Computed work function, density of states near the Fermi level and mean nearest-neighbour distance for a set of films that contain silicon

For 10 films that contain silicon, the table gives the work function, density of states near the Fermi level and mean nearest-neighbour distance as calculated with PBE. The calculations were run in the unnamed plane-wave code.

| crystal | crystal structure | film | work function (eV) | DOS within 0.2 eV of the Fermi level (states/eV per atom) | mean nearest-neighbour distance (Å) |
|---|---|---|---|---|---|
| W3Si4Ge2(100) | C2/m | 16.0 Å | 4.527 | 0.507 | 2.6084 |
| TaWSi2Ge2(100) | C2/m | 8.2 Å | 4.321 | 0.683 | 2.6088 |
| Ni3W2Si(10-10) | P6_3/mmc | 12.3 Å | 4.713 | 1.127 | 2.4333 |
| NiPtSi2(100) | Pmn2_1 | 3.5 Å | 4.564 | 0.620 | 2.2462 |
| Ti2Pt2Si3Ge(010) | – | 9 Å, Ge at the surface | 4.550 | 0.610 | 2.4358 |
| Ta3SiGe5(001) | C2 | 13.5 Å | 4.460 | 0.542 | 2.5939 |
| ZrTi2NbSi4(010) | – | 14 Å, Nb at the surface | 3.394 | 0.559 | 2.5183 |
| ZrHf2Si6(110) | – | 11 Å, Zr at the surface | 3.090 | 0.378 | 2.5280 |
| VWMoSi6(100) | Fmm2 | 9.1 Å | 4.198 | 0.685 | 2.5387 |
| Pt2SiGe(100) | Pmma | 5.0 Å | 4.750 | 0.172 | 2.4574 |

Of the crystals in the table, Ni3W2Si(10-10) has the highest density of states near the Fermi level, at 1.127 states/eV per atom, and Pt2SiGe(100) has the lowest, at 0.172 states/eV per atom. The values in the table do not show any clear tendency linking the mean nearest-neighbour distance with the density of states near the Fermi level. The 4 crystals that contain tungsten have a mean density of states near the Fermi level of 0.751 states/eV per atom, against 0.480 states/eV per atom for the rest. The crystals Ni3W2Si(10-10) and Ti2Pt2Si3Ge(010) have nearly the same mean nearest-neighbour distance, 2.4333 Å and 2.4358 Å, but clearly different values of the density of states near the Fermi level, 1.127 states/eV per atom and 0.610 states/eV per atom.